The table lists the elastic constant C44, elastic constant C13 and Young's modulus of 18 crystals that contain aluminium, calculated with PET-OMAD-S in UPET.

| crystal | structure | C44 (GPa) | C13 (GPa) | Young's modulus (GPa) |
|---|---|---|---|---|
| YAl4N5 | I4/m | 136 | 136.7 | 359.9 |
| Sc2AlGa | P4/mmm | 83 | 69.0 | 102.5 |
| HgAl2Se4 | I-4 | 28 | 29.8 | 49.4 |
| Al3Cu3Ir2 | P-6m2 | 22 | 80.6 | 110.9 |
| AlB3As2P2 | R3m | 68 | 52.7 | 193.8 |
| AlGaIn4P6 | P3m1 | 28 | 37.7 | 86.1 |
| AlGaIn2N4 | P-42m | 103 | 126.0 | 195.8 |
| Al3Cu | R-3m | 27 | 78.8 | 69.5 |
| ZrNb3Al2C2 | P3m1 | 117 | 95.5 | 246.6 |
| Al4CuRh | P4/mmm | 50 | 85.0 | 133.6 |
| Hf5Al2C3 | R-3m | 97 | 74.2 | 234.7 |
| AlCuRu | I4mm | 108 | 166.8 | 153.6 |
| YSc2AlN4 | R3m | 122 | 90.6 | 312.4 |
| TiTaNbAl5 | P4/mmm | 89 | 73.5 | 176.2 |
| Ti2AlW | P4_2/mmc | 45 | 83.2 | 165.1 |
| Al5InAsP5 | R3 | 32 | 42.0 | 97.5 |
| Y6AlInN8 | P-42m | 44 | 110.1 | 90.7 |
| AlCuAg2 | P4/mmm | 58 | 107.6 | 97.5 |

Of all entries, YAl4N5 has the highest Young's modulus, at 359.9 GPa, and HgAl2Se4 the lowest Young's modulus, at 49.4 GPa. The elastic constant C44 and the Young's modulus tend to rise together: a higher elastic constant C44 usually comes with a higher Young's modulus. Compare Sc2AlGa with Ti2AlW: the elastic constant C44 is 83 GPa for Sc2AlGa and 45 GPa for Ti2AlW, while the Young's modulus is 102.5 GPa and 165.1 GPa. So the crystal with the higher elastic constant C44 here has the lower Young's modulus. The mean Young's modulus is 254.3 GPa among the 3 crystals that contain yttrium, compared with 140.9 GPa among the others.